Listed are 9 crystals of space group P4/mmm with their formation energies, as calculated in GPAW with r2SCAN. The mean atomic mass needed no calculation beyond the formula.

```
crystal,mean atomic mass (u),formation energy (eV/atom)
Zn2Ru4GeSn,90.8,-0.050
HfPdGe2,107.5,-0.431
Pb4Te2SeS,149.4,-0.527
LaSnPb2,168.0,-0.562
Cs2HgPbBr6,115.3,-1.452
YSc2As3,67.3,-1.660
Na2TiMoO6,28.6,-2.440
Zr3SnPb2O9,63.4,-2.604
Sr3ZrHf2O9,57.0,-3.593
```

The formation energy ranged from -3.593 eV/atom for Sr3ZrHf2O9 to -0.050 eV/atom for Zn2Ru4GeSn. A tendency showed between formation energy and mean atomic mass: the two mostly rose together.

The comparison of Zn2Ru4GeSn with LaSnPb2 ran the other way. With -0.050 eV/atom against -0.562 eV/atom, Zn2Ru4GeSn had the higher formation energy, yet its mean atomic mass of 90.8 u was lower than the 168.0 u of LaSnPb2. Averaged over the 3 crystals that contain oxygen, the formation energy was -2.879 eV/atom. For the rest it was -0.780 eV/atom.